Point defects in crystals that contain boron: substitution energy, change in volume per atom and distance to the site's neighbours

The table below lists the substitution energy, change in volume per atom and distance to the site's neighbours of 7 point defects in crystals that contain boron, calculated with SevenNet-l3i5+D3(BJ) in SevenNet 0.13.0.

| crystal | crystal structure | defect | substitution energy (eV) | change in volume (%) | mean distance to neighbours (Å) |
|---|---|---|---|---|---|
| BP | I-4m2 | As-doped, +1.6% biaxial strain in the (001) plane, cell of 32 atoms | 0.76 | 0.77 | 2.0782 |
| Al2B3N5 | Cm | Ge-doped, cell of 30 atoms | 2.85 | 0.04 | 1.8488 |
| BN | wurtzite | F-doped, cell of 72 atoms | 0.86 | −0.05 | 1.8347 |
| AgBC4N4 | P-43m | As-doped, cell of 40 atoms | 3.25 | 1.61 | 1.6566 |
| B3PN2 | R32 | O-doped, cell of 36 atoms | −0.61 | 0.21 | 1.4816 |
| Ca3BN3 | P4/mmm | C-doped, cell of 28 atoms | 3.44 | 1.20 | 1.4434 |
| LaBN2 | P-1 | O-doped, cell of 24 atoms | −2.90 | −0.37 | 1.4156 |

In most cases, the crystals with the higher substitution energy also showed the larger change in volume per atom. Ge-doped Al2B3N5 and As-doped BP went against the tendency. The substitution energy was higher for Ge-doped Al2B3N5 (2.85 eV) than for As-doped BP (0.76 eV), while the change in volume per atom of Ge-doped Al2B3N5 (0.04 %) was smaller than that of As-doped BP (0.77 %). The highest substitution energy in the table was found for C-doped Ca3BN3, at 3.44 eV. The lowest substitution energy was that of O-doped LaBN2, at −2.90 eV.

Each defect was neutral, and atoms were exchanged with the pure elements in computing its energy.